# Crystals of three elements compared by volume per atom, transverse speed of sound and elastic constant C44

For this comparison I took 11 crystals of three elements and calculated their volume per atom, transverse speed of sound and elastic constant C44 with SevenNet-0, using SevenNet.

```json
[
  {"crystal": "Na8HfO6", "structure": "R-3", "volume per atom (Å³)": 13.1, "transverse speed of sound (km/s)": 2.66, "C44 (GPa)": 42.1},
  {"crystal": "CoRuSn8", "structure": "I-4c2", "volume per atom (Å³)": 23.1, "transverse speed of sound (km/s)": 1.29, "C44 (GPa)": 9.6},
  {"crystal": "TaHgO3", "structure": "cubic perovskite", "volume per atom (Å³)": 13.1, "transverse speed of sound (km/s)": 2.37, "C44 (GPa)": 42.6},
  {"crystal": "AgPt2Ru", "structure": "P3m1", "volume per atom (Å³)": 15.7, "transverse speed of sound (km/s)": 1.52, "C44 (GPa)": 17.2},
  {"crystal": "Li7HfO6", "structure": "R3", "volume per atom (Å³)": 10.0, "transverse speed of sound (km/s)": 3.30, "C44 (GPa)": 50.8},
  {"crystal": "SnPb2S3", "structure": "P-3m1", "volume per atom (Å³)": 26.4, "transverse speed of sound (km/s)": 1.80, "C44 (GPa)": 33.7},
  {"crystal": "GaIn2As3", "structure": "P3m1", "volume per atom (Å³)": 27.7, "transverse speed of sound (km/s)": 1.95, "C44 (GPa)": 17.7},
  {"crystal": "MnAl2Ru", "structure": "P4/mmm", "volume per atom (Å³)": 13.4, "transverse speed of sound (km/s)": 2.97, "C44 (GPa)": 102.6},
  {"crystal": "LaNbGe3", "structure": "P6_3/mmc", "volume per atom (Å³)": 21.0, "transverse speed of sound (km/s)": 1.99, "C44 (GPa)": 15.7},
  {"crystal": "Al2CoRu", "structure": "P4/mmm", "volume per atom (Å³)": 12.7, "transverse speed of sound (km/s)": 2.82, "C44 (GPa)": 73.0},
  {"crystal": "TaCo6W", "structure": "P4/mmm", "volume per atom (Å³)": 11.9, "transverse speed of sound (km/s)": 2.41, "C44 (GPa)": 98.9}
]
```

I see a general tendency for the transverse speed of sound to be higher when the elastic constant C44 is higher. It is a tendency, not a law. The tendency does not hold for SnPb2S3 compared with LaNbGe3. Although the elastic constant C44 of SnPb2S3 is higher (33.7 GPa against 15.7 GPa), its transverse speed of sound, 1.80 km/s, is lower than the 1.99 km/s of LaNbGe3. Likewise, TaCo6W has a higher elastic constant C44 than Li7HfO6 (98.9 GPa and 50.8 GPa), while the transverse speed of sound of TaCo6W, 2.41 km/s, is lower than the 3.30 km/s of Li7HfO6. MnAl2Ru has the highest elastic constant C44 here (102.6 GPa), while CoRuSn8 sits at the other end with 9.6 GPa.